## On the mean nearest-neighbour distance, density, Debye temperature and density of states near the Fermi level of crystals that contain aluminium

Here we turn to 6 crystals that contain aluminium. Their mean nearest-neighbour distance, density, Debye temperature and density of states near the Fermi level, as listed in the table, come from calculations with PBEsol performed in the unnamed plane-wave code.

\begin{tabular}{lrrrr}
\hline
crystal & mean nearest-neighbour distance (Å) & density (g/cm³) & elastic Debye temperature (K) & DOS within 0.2 eV of the Fermi level (states/eV per atom) \\
\hline
AlCu2Pt (I-4m2) & 2.623 & 11.27 & 324.59 & 0.329 \\
Al2CoW (P4/mmm) & 2.506 & 9.36 & 417.56 & 0.533 \\
MnAlNiRh (Pmmm) & 2.528 & 8.02 & 436.33 & 0.386 \\
Nb2AlN (P6\_3/mmc) & 2.338 & 6.85 & 574.43 & 0.286 \\
NbAl5Co4 (P4/mmm) & 2.483 & 6.28 & 602.65 & 0.531 \\
Ti3AlN4 (R-3m) & 2.060 & 5.18 & 973.92 & 0.367 \\
\hline
\end{tabular}

In this table, Debye temperature and density put the crystals in precisely opposite orders. No crystal in the table exceeds Ti3AlN4 in Debye temperature (973.92 K), and none falls below AlCu2Pt (324.59 K).